**Calculated Poisson's ratio, bulk modulus, mean nearest-neighbour distance and Young's modulus for crystals of space group Im-3m**

The table lists the Poisson's ratio, bulk modulus, mean nearest-neighbour distance and Young's modulus of 9 crystals of space group Im-3m, all calculated with PET-OMat-S in UPET.

| crystal | Poisson's ratio | bulk modulus (GPa) | mean nearest-neighbour distance (Å) | Young's modulus (GPa) |
|---|---|---|---|---|
| Cs4Cd3PbBr12 | 0.316 | 22 | 3.0485 | 24.66 |
| Li3ZnAg4 | 0.370 | 55 | 2.7414 | 42.78 |
| Al12Cu3Pt | 0.410 | 106 | 2.7499 | 57.51 |
| LiMg3Ag4 | 0.329 | 57 | 2.8612 | 58.73 |
| Sc4Al3Ru | 0.242 | 93 | 2.8834 | 144.36 |
| Hf4Ni7Ge6 | 0.347 | 160 | 2.5367 | 146.75 |
| Sc4AlRu3 | 0.295 | 122 | 2.8127 | 149.97 |
| Ti4Ni7Ge6 | 0.332 | 154 | 2.4834 | 154.77 |
| Zr4Ni7Ge6 | 0.326 | 154 | 2.5444 | 160.52 |

Crystals with a higher bulk modulus mostly have a higher Young's modulus as well. Compare Hf4Ni7Ge6 and Ti4Ni7Ge6. The bulk modulus of Hf4Ni7Ge6 is higher, 160 GPa against 154 GPa, but its Young's modulus is lower: 146.75 GPa against 154.77 GPa. The mean bulk modulus comes to 156 GPa for the 3 crystals that contain germanium, against 76 GPa for the rest. Of all entries, Hf4Ni7Ge6 shows the highest bulk modulus (160 GPa), while Cs4Cd3PbBr12 shows the lowest bulk modulus (22 GPa).